The table lists the volume per atom and band gap of 14 crystals that contain lead, calculated with PBE+rVV10L in VASP. The mean atomic mass is not a result of the calculations. It follows directly from the chemical formula.

| crystal | structure | volume per atom (Å³) | band gap (eV) | mean atomic mass (u) |
|---|---|---|---|---|
| HfTiPb2O6 | P4/mmm | 13.25 | 1.630 | 73.7 |
| PbAs2Te2Se2 | R-3m | 27.28 | 0.212 | 110.0 |
| Zr2SiPb | Pmn2_1 | 21.34 | 0.000 | 104.4 |
| HfPbO3 | cubic perovskite | 14.18 | 2.398 | 86.7 |
| Si2Pb | P3m1 | 26.01 | 0.000 | 87.8 |
| Si4Ge4PbC | R3m | 21.09 | 0.000 | 62.2 |
| Pb4As | I4/mmm | 28.96 | 0.000 | 180.7 |
| SnPbO3 | cubic perovskite | 13.88 | 1.149 | 74.8 |
| PbAs2Te2O2 | R-3m | 21.22 | 0.524 | 92.0 |
| Si5PbN8 | F-43m | 9.48 | 2.187 | 32.8 |
| PbZrO3 | cubic perovskite | 14.53 | 2.311 | 69.3 |
| PbAs2Te2S2 | R-3m | 25.86 | 0.410 | 96.6 |
| Ge4SnPb3 | P-43m | 32.23 | 0.000 | 128.9 |
| Pb2TeSe | P3m1 | 39.99 | 0.971 | 155.2 |

With 39.99 Å³, Pb2TeSe has the largest volume per atom in the table, while Si5PbN8 has the smallest, 9.48 Å³. The mean atomic mass and the volume per atom tend to increase together: crystals with a higher mean atomic mass mostly have a larger volume per atom. The trend is broken by SnPbO3 and Si4Ge4PbC. With 74.8 u, SnPbO3 has a higher mean atomic mass than Si4Ge4PbC with 62.2 u, but the volume per atom of SnPbO3 (13.88 Å³) is smaller than that of Si4Ge4PbC (21.09 Å³). Averaged over the 5 crystals that contain oxygen, the volume per atom is 15.41 Å³, compared with 25.80 Å³ for the remaining crystals.

Calculations of this kind do not show whether all of these crystals can be made. Some of them exist only on paper.